Crystals of space group Cmcm: formation energy and maximum atomic spin moment

This table gives formation energy and maximum atomic spin moment for 13 crystals of space group Cmcm. They were computed in VASP 6.6.1 at the PBE+U level.

| crystal | formation energy (eV/atom) | max. spin moment of an atom (μB) |
|---|---|---|
| GdRu2SiC | −0.579 | 6.88 |
| La3CoPbO8 | −2.779 | 3.00 |
| EuIn2IrSn2 | −0.421 | 6.74 |
| NaZrCoF7 | −3.332 | 2.80 |
| CsGd2CuS4 | −1.869 | 6.86 |
| RbZrCoF7 | −3.402 | 2.80 |
| Cr2FeF9 | −2.920 | 4.43 |
| KZrCoF7 | −3.404 | 2.80 |
| MnCuPO4 | −2.095 | 4.65 |
| HfTlNiF7 | −3.215 | 1.86 |
| K3VF8 | −2.934 | 0.00 |
| GdGa3Ir2 | −0.620 | 6.92 |
| Gd2Ga9Ru3 | −0.509 | 6.93 |

A larger maximum atomic spin moment is, as a rule, accompanied by a higher formation energy. The tendency does not hold for RbZrCoF7 and K3VF8. Although the maximum atomic spin moment of RbZrCoF7, 2.80 μB, is larger than that of K3VF8, 0.00 μB, its formation energy of −3.402 eV/atom is lower than the −2.934 eV/atom of K3VF8. GdGa3Ir2 compared with EuIn2IrSn2 gives a second exception. Its maximum atomic spin moment is larger (6.92 μB against 6.74 μB), and its formation energy is nevertheless lower (−0.620 eV/atom against −0.421 eV/atom). EuIn2IrSn2 and CsGd2CuS4 show that a similar maximum atomic spin moment need not mean a similar formation energy. The maximum atomic spin moments are 6.74 μB and 6.86 μB, the formation energies −0.421 eV/atom and −1.869 eV/atom.

Whether each of these crystals can be made is not shown by such calculations. Some exist only on paper.